Calculations with r2SCAN in the unnamed plane-wave code gave the formation energy, volume per atom and minimum direct gap of the 12 crystals that contain magnesium listed here.

```
crystal,structure,formation energy (eV/atom),volume per atom (Å³),minimum direct gap (eV)
MgBe3Te2S2,R3m,-0.867,20.6,2.274
Mg4Se3S5,P1,-0.952,22.1,0.763
Mg2Cd3Te5,R3m,-0.763,34.7,1.599
Mg3ZnO4,R-3m,-2.612,9.4,4.140
Mg2Zn3TeSe4,R3m,-0.968,25.4,1.126
MgCd7O8,P3m1,-1.364,15.8,0.258
Mg3ZnSi2O8,R-3m,-2.812,9.4,4.563
Mg2CdWO6,Imm2,-2.167,14.9,2.189
Mg4Zn3O7,R-3m,-2.354,9.5,2.672
MgH2,rutile,-0.264,10.0,5.256
Mg2Zn3O5,Imm2,-2.113,11.8,2.126
Mg3Zn2O5,C2/m,-2.398,9.5,4.107
```

The formation energy ranged from -2.812 eV/atom for Mg3ZnSi2O8 to -0.264 eV/atom for MgH2. Crystals with a higher formation energy tended to have a larger volume per atom as well.

Not every crystal followed this tendency. MgH2, with a formation energy of -0.264 eV/atom, had a higher formation energy than Mg2Zn3TeSe4 (-0.968 eV/atom), yet its volume per atom of 10.0 Å³ was smaller than the 25.4 Å³ of Mg2Zn3TeSe4. Averaged over the 7 crystals that contain oxygen, the formation energy was -2.260 eV/atom, and over the rest -0.763 eV/atom.